The table lists density of states near the Fermi level, lattice parameter a and density for 8 crystals of space group P3m1 that contain copper. All values were calculated with optB86b-vdW in VASP.

```
crystal   DOS within 0.2 eV of the Fermi level (states/eV per atom)  a (Å)  density (g/cm³)
InCuAgPd                                                      0.334   2.99              9.8
Zr2Cu3Ag                                                      0.644   2.92              8.1
Ta2Cu3Ag                                                      0.641   2.79             12.1
Nb2Cu3Ag                                                      0.666   2.77              8.9
AlCu                                                          0.288   2.77              5.5
Ti2Cu3Ag                                                      0.840   2.72              7.6
CuAgIrRu                                                      0.778   2.72             13.5
CuPtIrRu                                                      1.029   2.72             16.4
```

A larger lattice parameter a mostly goes with a lower density of states near the Fermi level here. Against this trend, the density of states near the Fermi level of Zr2Cu3Ag (0.644 states/eV per atom) is higher than that of AlCu (0.288 states/eV per atom), even though the lattice parameter a of Zr2Cu3Ag (2.92 Å) is larger than that of AlCu (2.77 Å). Calculations of this kind do not show whether all of these crystals can be made. Some exist only on paper.